# Crystals that contain oxygen: volume per atom, formation energy and band gap

This table holds volume per atom, formation energy and band gap for 9 crystals that contain oxygen, each obtained from MS1 calculations run in VASP.

| crystal | volume per atom (Å³) | formation energy (eV/atom) | band gap (eV) |
|---|---|---|---|
| LaAlO3 (R-3c) | 10.965 | -3.4769 | 4.545 |
| Ba2ZrO4 (I4/mmm) | 17.047 | -3.2641 | 3.541 |
| Ba3Ga2O6 (I4/mmm) | 15.647 | -2.4186 | 1.262 |
| Ba3In2O6 (I4/mmm) | 17.621 | -2.2752 | 1.128 |
| BaZnO2 (Cmcm) | 15.745 | -2.1041 | 2.568 |
| Ba3Tl2O6 (I4/mmm) | 18.744 | -1.8479 | 0.000 |
| Sr3SiO (Imma) | 26.064 | -1.3549 | 0.600 |
| BiSbSeO2 (Cmmm) | 17.859 | -0.8757 | 0.000 |
| PbO2 (rutile) | 14.497 | -0.8321 | 0.000 |

Down one group, with only one element changed, the band gap falls at each step: Ba3Ga2O6 1.262 eV, Ba3In2O6 1.128 eV, Ba3Tl2O6 0.000 eV. The formation energy and the band gap tend to move in opposite directions across the table. Compare BaZnO2 with Ba3Ga2O6: formation energy -2.1041 eV/atom and -2.4186 eV/atom, band gap 2.568 eV and 1.262 eV. Here the higher formation energy comes with the larger band gap.